Each row of the table is one of 9 crystals of space group P1 that contain antimony. The columns give the formation energy and volume per atom. All entries were obtained with PBEsol in VASP.

| crystal | formation energy (eV/atom) | volume per atom (Å³) |
|---|---|---|
| Zn2Pb2SbAsP2 | 0.054 | 26.22 |
| Al3Ga4InSb8 | -0.088 | 29.54 |
| Zn2Ge2SbAsP2 | -0.103 | 22.26 |
| TaNbSb2 | -0.111 | 20.68 |
| Zn2Sn2SbAsP2 | -0.113 | 24.94 |
| Zn2Si2SbAsP2 | -0.155 | 21.26 |
| Fe4Sb3AsS4 | -0.512 | 15.49 |
| Fe4SbAs3S4 | -0.555 | 14.44 |
| V2SbAsO8 | -1.907 | 11.63 |

The volume per atom ranges from 11.63 Å³ for V2SbAsO8 to 29.54 Å³ for Al3Ga4InSb8. Crystals with a larger volume per atom mostly have a higher formation energy as well. Al3Ga4InSb8 and Zn2Pb2SbAsP2 go against this tendency. Al3Ga4InSb8 has the larger volume per atom, 29.54 Å³ against 26.22 Å³. Yet its formation energy is lower, -0.088 eV/atom against 0.054 eV/atom. The mean volume per atom is 23.67 Å³ for the 4 crystals that contain zinc. For the rest it is 18.36 Å³. The results do not establish that all of these crystals can be made. Several may exist only on paper.